The table lists the bulk modulus and density of 19 crystals that contain palladium, calculated with PBE in CP2K. Unlike the other columns, the mean atomic mass follows directly from the formula.

| crystal | structure | mean atomic mass (u) | bulk modulus (GPa) | density (g/cm³) |
|---|---|---|---|---|
| Cd3Pd | Cu3Au type | 111 | 81.7 | 9.489 |
| PdPt3 | Cu3Au type | 173 | 231.4 | 18.462 |
| Cs2NiPd2Se4 | Fmmm | 95 | 15.9 | 5.136 |
| YInPd | half-Heusler | 103 | 73.2 | 6.848 |
| LiPd | CsCl type | 57 | 74.6 | 6.993 |
| FePd | NiAs type | 81 | 167.4 | 9.581 |
| Pd3Ge | Cu3Au type | 98 | 155.7 | 10.578 |
| AgAuPd2 | Heusler | 129 | 138.1 | 12.878 |
| NiPdGe2 | Pmn2_1 | 78 | 121.8 | 8.312 |
| NaScPd6O8 | Pm-3 | 52 | 162.0 | 7.155 |
| PdS | P4_2/mmc | 69 | 98.2 | 5.889 |
| PdRu | P4/mmm | 104 | 237.2 | 11.834 |
| MgPd | CsCl type | 65 | 88.4 | 6.555 |
| Pd8PI | P-4 | 101 | 116.3 | 9.901 |
| CuPd3Sn2 | Immm | 103 | 113.3 | 9.563 |
| Cu3Pd | Cu3Au type | 74 | 149.5 | 9.485 |
| LiIn2Pd | Heusler | 86 | 67.1 | 7.684 |
| PdPtSe2 | P-3m1 | 115 | 113.8 | 9.952 |
| PdIrSi2 | Pmm2 | 89 | 191.3 | 10.450 |

In most cases, a crystal with a higher bulk modulus also has a higher density. NaScPd6O8 has a higher bulk modulus than PdPtSe2 (162.0 GPa against 113.8 GPa). Its density, at 7.155 g/cm³, is nevertheless lower than the 9.952 g/cm³ of PdPtSe2. At 237.2 GPa, the bulk modulus of PdRu is the highest in the table. That of Cs2NiPd2Se4, at 15.9 GPa, is the lowest.